For 13 films that contain tin we now have ionisation energy, electron affinity, surface energy and mean nearest-neighbour distance, calculated at the PBEsol level in VASP. They are all in the table.

| crystal | crystal structure | film | ionisation energy (eV) | electron affinity (eV) | surface energy (J/m²) | mean nearest-neighbour distance (Å) |
|---|---|---|---|---|---|---|
| GeSnO4(001) | P-42_1m | 12.2 Å | 5.9 | 5.8 | 2.34 | 1.9331 |
| NaSnN(11-20) | P6_3mc | 8.3 Å | 3.5 | 2.9 | 0.91 | 2.1878 |
| SnO2(0001) | P3_221 | 6.3 Å | 7.8 | 6.4 | 0.85 | 1.9794 |
| Mg2Sn(110) | antifluorite | 9.5 Å | 3.8 | 3.5 | 0.66 | 2.8810 |
| HfSnS4(100) | P2_1 | 18.6 Å | 6.5 | 5.8 | 0.55 | 2.4624 |
| ZnSnSb2(110) | I-42d | 8.9 Å | 4.5 | 4.5 | 0.54 | 2.6694 |
| SnPbTeSe(11-20) | R3m | 6.6 Å | 4.4 | 4.1 | 0.45 | 2.7966 |
| GeSnTeSe(11-20) | R3m | 6.3 Å | 4.6 | 4.2 | 0.44 | 2.6392 |
| Sn4Pb2Te3Se3(110) | P2/m | 7.6 Å | 4.9 | 4.4 | 0.38 | 2.8279 |
| SnPbTe2(11-20) | R-3m | 4.5 Å | 4.5 | 3.7 | 0.26 | 2.9585 |
| SnS(110) | rock salt | 8.1 Å | 4.6 | 3.7 | 0.25 | 2.6359 |
| Sn2IF3(110) | Cmcm | 12.2 Å | 5.4 | 2.7 | 0.18 | 2.3476 |
| Sn2Pb3Te3Se2(010) | Imm2 | 6.3 Å | 4.0 | 3.3 | 0.17 | 2.8784 |

On the whole, crystals with a larger electron affinity also have a higher ionisation energy, though not every pair follows this. SnPbTeSe(11-20) and Sn2IF3(110) don't fit this. The electron affinity of SnPbTeSe(11-20) is larger (4.1 eV vs. 2.7 eV), but its ionisation energy of 4.4 eV is lower than the 5.4 eV of Sn2IF3(110). Of all crystals in the table, SnO2(0001) has the largest electron affinity (6.4 eV) and Sn2IF3(110) the smallest electron affinity (2.7 eV).